### Change in volume per atom and substitution energy across point defects in crystals that contain tantalum

This page collects 8 point defects in crystals that contain tantalum together with their change in volume per atom and substitution energy, which we calculated with SevenNet-l3i5+D3(BJ) using SevenNet.

\begin{tabular}{lrrrr}
\hline
crystal & crystal structure & defect & change in volume (\%) & substitution energy (eV) \\
\hline
TaAs & I4\_1md & Nb-doped, cell of 36 atoms & 0.0 & -0.3 \\
TaAlFe2 & Heusler & Mn-doped, cell of 32 atoms & 0.0 & 0.3 \\
TaBiO4 & P-1 & Sb-doped, cell of 24 atoms & 0.0 & 0.4 \\
ScTaSiGeO8 & I-4m2 & Nb-doped, cell of 48 atoms & 0.2 & 1.2 \\
Ta3N5 & Cmcm & Re-doped, cell of 48 atoms & -0.5 & 3.9 \\
Ta2O5 & C2/m & N-doped, cell of 28 atoms & 2.2 & 4.5 \\
LiTaO3 & R3c & Re-doped, cell of 40 atoms & 1.3 & 6.5 \\
Lu2TaNbO8 & P2 & P-doped, cell of 24 atoms & 11.7 & 6.9 \\
\hline
\end{tabular}

On the whole, the substitution energy follows the change in volume per atom: where the change in volume per atom is larger, the substitution energy tends to be higher too. Nb-doped TaAs and Re-doped Ta3N5 break the pattern: Nb-doped TaAs has the larger change in volume per atom of the two (0.0 % versus -0.5 %), and still its substitution energy (-0.3 eV) is lower than that of Re-doped Ta3N5 (3.9 eV). Looking at the change in volume per atom, the values span from -0.5 % for Re-doped Ta3N5 to 11.7 % for P-doped Lu2TaNbO8. We consider only neutral defects, with energies taken for atoms exchanged with the pure elements.